Volume per atom and maximum zone-centre phonon frequency without LO shift of crystals of space group Pm

For 13 crystals of space group Pm, the volume per atom and maximum zone-centre phonon frequency without LO shift were calculated with SevenNet at the SevenNet-0 level and are given in the table.

| crystal | volume per atom (Å³) | max. phonon at Γ, no LO shift (cm⁻¹) |
|---|---|---|
| Hg4Te2SeS | 32.96 | 222 |
| NiPtGe | 14.29 | 273 |
| PdPt7Si7Ge | 15.61 | 353 |
| Ni2PtIrSi4 | 13.61 | 369 |
| Zr3NiSi4 | 16.94 | 427 |
| Be7HgTe8 | 24.16 | 463 |
| In3Ag5O4 | 18.00 | 486 |
| Mg3Zn4CdO8 | 12.84 | 551 |
| TiV2WO8 | 11.10 | 708 |
| ZrSi2GeO8 | 9.66 | 863 |
| HfSi2GeO8 | 9.54 | 870 |
| Si3Ge2SnN8 | 12.30 | 990 |
| Nb2VPO10 | 14.20 | 994 |

The volume per atom and the maximum zone-centre phonon frequency without LO shift tend to change in opposite directions: crystals with a larger volume per atom mostly have a lower maximum zone-centre phonon frequency without LO shift. This does not hold for Be7HgTe8 and NiPtGe: Be7HgTe8 has the larger volume per atom of the two, 24.16 Å³ compared with 14.29 Å³, while its maximum zone-centre phonon frequency without LO shift of 463 cm⁻¹ is higher than the 273 cm⁻¹ of NiPtGe. The same kind of exception occurs for Nb2VPO10 and TiV2WO8. Although Nb2VPO10 has the larger volume per atom of the two (14.20 Å³ against 11.10 Å³), its maximum zone-centre phonon frequency without LO shift is higher: 994 cm⁻¹ against 708 cm⁻¹. The volume per atom is largest for Hg4Te2SeS (32.96 Å³) and smallest for HfSi2GeO8 (9.54 Å³).